For this exercise we computed the band gap and electron affinity of 15 sheets that contain tin with rVV10, using the unnamed code, and collected the results in the following table.

```
crystal            form  band gap (eV)  electron affinity (eV)
Pt2Sn3S10  single layer          1.525                    5.00
Sn3TeSe8   single layer          0.368                    5.45
PtSnSe4    single layer          0.767                    4.84
Nb2Sn3S10      2 layers          0.383                    5.77
GeSnF4         2 layers          3.810                    2.63
GeSnI2Br2      3 layers          1.589                    4.45
SnTe           2 layers          0.576                    3.82
ZrSnS4         2 layers          0.188                    6.55
GeSnBi4S8      2 layers          0.645                    5.44
SnO        single layer          2.519                    3.04
Ge3SnI8        3 layers          1.738                    4.10
Sn3Se3S    single layer          0.276                    4.84
FeSn2C6N6  single layer          3.428                    1.83
Sn2O3          2 layers          1.340                    3.95
SnS2           4 layers          1.181                    5.54
```

- If you plot the band gap against the electron affinity, most points follow a falling trend, so a larger electron affinity usually means a smaller band gap.
- You can see an exception in Pt2Sn3S10 and SnTe: Pt2Sn3S10 has the larger electron affinity of the two, 5.00 eV compared with 3.82 eV, and still its band gap (1.525 eV) is larger than that of SnTe (0.576 eV).
- Of all the crystals here, ZrSnS4 has the largest electron affinity (6.55 eV), while FeSn2C6N6 has the smallest (1.83 eV).
- Averaged over the 6 crystals that contain sulfur, the electron affinity comes to 5.52 eV, compared with 3.79 eV for the rest of the table.